## Mean nearest-neighbour distance, work function, surface energy and density of states near the Fermi level of films with (10-10) faces

We calculated the mean nearest-neighbour distance, work function, surface energy and density of states near the Fermi level of 16 films with (10-10) faces with r2SCAN, using the unnamed plane-wave code. The results are collected in the table.

```
crystal          crystal structure    film  mean nearest-neighbour distance (Å)  work function (eV)  surface energy (J/m²)  DOS within 0.2 eV of the Fermi level (states/eV per atom)
Ba2Sr7(10-10)                P-3m1  11.6 Å                               4.1158                2.41                  0.424                                                        1.7
CaLi2(10-10)              P6_3/mmc   5.3 Å                               3.1718                2.79                  0.527                                                        0.7
CaMg2(10-10)              P6_3/mmc  16.2 Å                               3.2392                3.19                  0.692                                                        0.7
ThRh2(10-10)              P6_3/mmc  12.1 Å                               2.6797                3.31                  1.629                                                        0.6
BaCu4As2(10-10)               R-3m   4.8 Å                               2.4881                3.64                  0.958                                                        0.6
HfGaNi(10-10)                P-62m  11.8 Å                               2.5300                4.05                  2.388                                                        0.5
RhPb(10-10)                 P6/mmm  11.4 Å                               2.7415                4.09                  1.139                                                        0.6
ScAgGe(10-10)                P-62m  15.7 Å                               2.6888                4.16                  1.514                                                        0.3
InSn(10-10)              NiAs type  15.9 Å                               3.0393                4.19                  0.489                                                        0.5
MnInCu4(10-10)              P6_3mc   4.2 Å                               2.5202                4.19                  1.366                                                        0.5
CoCuSn2(10-10)               P-3m1  10.3 Å                               2.5344                4.39                  1.172                                                        0.7
Ta6Nb(10-10)                   R-3  10.6 Å                               2.7649                4.40                  2.665                                                        1.2
Mo2C(10-10)                  P-31m   9.0 Å                               2.0576                4.47                  3.176                                                        0.8
CaGa2(10-10)              P6_3/mmc  15.3 Å                               2.7879                4.63                  1.482                                                        0.4
ZrTa2N3(10-10)               P-62m   9.2 Å                               2.0647                4.86                  3.024                                                        0.3
LiC6(10-10)                 P6/mmm   7.5 Å                               1.4829                5.70                  3.972                                                        0.3
```

As a tendency, a larger mean nearest-neighbour distance went with a lower surface energy in this table. Comparing Ta6Nb(10-10) with BaCu4As2(10-10) gave an exception. Ta6Nb(10-10) had a larger mean nearest-neighbour distance, 2.7649 Å against 2.4881 Å, and still a surface energy that was higher, 2.665 J/m² against 0.958 J/m². We split the table into the 3 crystals that contain calcium and the rest. Their mean surface energies were 0.900 J/m² and 1.840 J/m².